Computed maximum atomic spin moments for crystals that contain oxygen

For 10 crystals that contain oxygen, the maximum atomic spin moments were calculated with r2SCAN. The calculations were performed with VASP 6.6.1, and the results are collected in the table. All calculations were performed on structures previously relaxed with PBE+U. Unlike the other columns, the mean atomic mass is not obtained from the calculations but from the formula of each crystal.

| crystal | structure | mean atomic mass (u) | max. spin moment of an atom (μB) |
|---|---|---|---|
| Mn2NiTeO6 | P2_1/c | 39.2 | 4.5 |
| Na4Cr5O12 | P-3 | 25.9 | 2.4 |
| Li4Ti5V3O16 | Cm | 24.1 | 2.2 |
| K4V2O7 | C2/m | 28.5 | 0.0 |
| VFe3O6 | R3 | 31.4 | 4.0 |
| BaV2Ni2O8 | R-3 | 37.3 | 1.6 |
| SrV2O4 | Cmc2_1 | 36.2 | 1.9 |
| K2Fe4O7 | P-31m | 31.8 | 4.0 |
| Ti2MnO4 | spinel | 30.7 | 4.4 |
| Cs2Rb2Fe3O5 | P-1 | 57.0 | 3.6 |

When the crystals are compared by maximum atomic spin moment, no consistent trend in the mean atomic mass is observed. Averaged over the 5 crystals that contain vanadium, the maximum atomic spin moment is 1.9 μB. For the other crystals, the average is 3.8 μB. Of the crystals listed, Mn2NiTeO6 has the largest maximum atomic spin moment (4.5 μB) and K4V2O7 the smallest maximum atomic spin moment (0.0 μB). Whether every one of these crystals can be synthesised cannot be determined from such calculations, and some are known only as hypothetical structures.